We calculated the distance to the site's neighbours and density of states near the Fermi level of 19 point defects in crystals that contain niobium with PBEsol, using the unnamed code, and the results are listed below.

| crystal | crystal structure | defect | mean distance to neighbours (Å) | DOS within 0.4 eV of the Fermi level (states/eV per atom) |
|---|---|---|---|---|
| TaNbN2 | P-6 | 16.7% C | 2.142 | 0.131 |
| TaNb3C4 | Pmm2 | Ti-doped, cell of 32 atoms | 2.217 | 0.244 |
| Ta3Nb5N8 | Pm | 20% Pb | 2.434 | 0.265 |
| BaNb4O6 | P4/mmm | Sr-doped, cell of 44 atoms | 2.866 | 0.270 |
| NbN | WC type | Sc-doped, cell of 36 atoms | 2.252 | 0.277 |
| TiNbSi4 | F222 | 6.25% Zn | 2.828 | 0.285 |
| TiNbAl6 | C2/m | Ga-doped, cell of 24 atoms | 2.808 | 0.319 |
| NbB2 | P6/mmm | 12.5% Al | 2.021 | 0.339 |
| Ti2NbAl9 | C2/m | Hf-doped, cell of 36 atoms | 2.848 | 0.340 |
| NbAl6W | P4/mmm | 4.17% Zn | 2.783 | 0.352 |
| Nb4O5 | P4_2/nmc | 10% N | 2.104 | 0.356 |
| NbSi2 | P6_422 | 16.7% Cr | 2.632 | 0.366 |
| ZrTi2NbSi8 | Cm | Sb-doped, cell of 48 atoms | 2.654 | 0.373 |
| Ti4NbAl2C3 | R3m | 25% V | 2.038 | 0.405 |
| Nb4CN | P2_1/m | 6.25% Hf | 2.237 | 0.447 |
| Nb2C | CdI2 type | 11.1% N, −1% biaxial strain in the (0001) plane | 2.161 | 0.464 |
| Nb3Ru | P4/mmm | Sc-doped, cell of 32 atoms | 2.807 | 0.661 |
| Nb4Al3 | P6/mmm | Hf-doped, cell of 28 atoms | 3.066 | 0.788 |
| NbRu3 | Cu3Au type | 8.33% Co | 2.686 | 1.097 |

Hf-doped Nb4Al3 comes out on top in distance to the site's neighbours, at 3.066 Å, while NbB2 with 12.5% Al sits at the bottom with 2.021 Å. Knowing the distance to the site's neighbours of one of these crystals tells you little about its density of states near the Fermi level. Averaged over the 4 crystals that contain carbon, the distance to the site's neighbours is 2.163 Å, compared with 2.595 Å for the rest. Sb-doped ZrTi2NbSi8 and NbRu3 with 8.33% Co almost match in distance to the site's neighbours, at 2.654 Å and 2.686 Å, but differ clearly in density of states near the Fermi level, at 0.373 states/eV per atom and 1.097 states/eV per atom.